# The band gap and formation energy of crystals of space group P2_1/m that contain sulfur

Calculations with PBEsol in VASP 6.6.1 gave the band gap and formation energy of 10 crystals of space group P2_1/m that contain sulfur. These values are collected in the table. The column of mean atomic mass is not output of the calculations. It is taken from the formula.

\begin{tabular}{lrrr}
\hline
crystal & mean atomic mass (u) & band gap (eV) & formation energy (eV/atom) \\
\hline
Re2SbS2 & 111.66 & 0.00 & -0.18 \\
Pt2TeS & 137.46 & 0.00 & -0.32 \\
Pb4TeSe2S & 143.30 & 0.26 & -0.49 \\
In2TeS & 97.32 & 0.40 & -0.32 \\
ZrTiS4 & 44.56 & 0.42 & -1.41 \\
BaSeS3 & 62.50 & 0.84 & -0.85 \\
GaBiS3 & 74.98 & 1.21 & -0.50 \\
InBiS3 & 84.00 & 1.21 & -0.48 \\
AlBiS3 & 66.43 & 1.38 & -0.72 \\
Cs2HfS3 & 90.08 & 1.45 & -1.47 \\
\hline
\end{tabular}

In formation energy, Re2SbS2 leads the table with −0.18 eV/atom. Cs2HfS3 comes last with −1.47 eV/atom. Crystals with a larger band gap mostly have a lower formation energy. Check GaBiS3 and ZrTiS4 for yourself. GaBiS3 has the larger band gap (1.21 eV, against 0.42 eV for ZrTiS4), yet its formation energy (−0.50 eV/atom) is higher than that of ZrTiS4 (−1.41 eV/atom).